This table brings together 17 crystals of space group P3m1 and reports their maximum zone-centre phonon frequency without LO shift and Young's modulus, which we compute with PBEsol in GPAW. These calculations leave open whether every crystal listed here can be made. Some exist only on paper.

```
crystal     max. phonon at Γ, no LO shift (cm⁻¹)  Young's modulus (GPa)
ZnSiN2                                   1012.56                 242.41
TiSi2C3                                   816.26                 213.28
Zn2BeSeS2                                 580.35                  94.68
LuYO3                                     521.05                 133.91
Si3Ge                                     489.77                 142.94
K2Sn2TeC                                  419.09                  47.36
LiInSe2                                   404.75                  30.29
AlInBiP                                   399.48                  63.73
Zn4TeSeS2                                 330.47                  75.60
Zn3Cd3Se5S                                314.96                  54.52
YZnAgP2                                   303.91                 108.64
Al2InBi3                                  284.03                  49.56
MgCdHgSe3                                 280.96                  40.23
Hg4TeS3                                   273.18                  37.49
MgMnTe2                                   247.95                  29.51
BaSrZnAs2                                 192.80                  55.60
Cd2TeSe                                   176.26                  39.41
```

MgMnTe2 has the lowest Young's modulus of the set and ZnSiN2 the highest, with 29.51 GPa and 242.41 GPa. Crystals with a higher maximum zone-centre phonon frequency without LO shift tend to have a higher Young's modulus as well.

Compare LiInSe2 with BaSrZnAs2: the maximum zone-centre phonon frequency without LO shift of LiInSe2, 404.75 cm⁻¹, exceeds that of BaSrZnAs2, 192.80 cm⁻¹, yet the Young's modulus of LiInSe2, 30.29 GPa, is lower than the 55.60 GPa of BaSrZnAs2. Of the crystals in the table, 3 contain silicon. Their mean Young's modulus is 199.54 GPa, against 61.47 GPa for the remainder.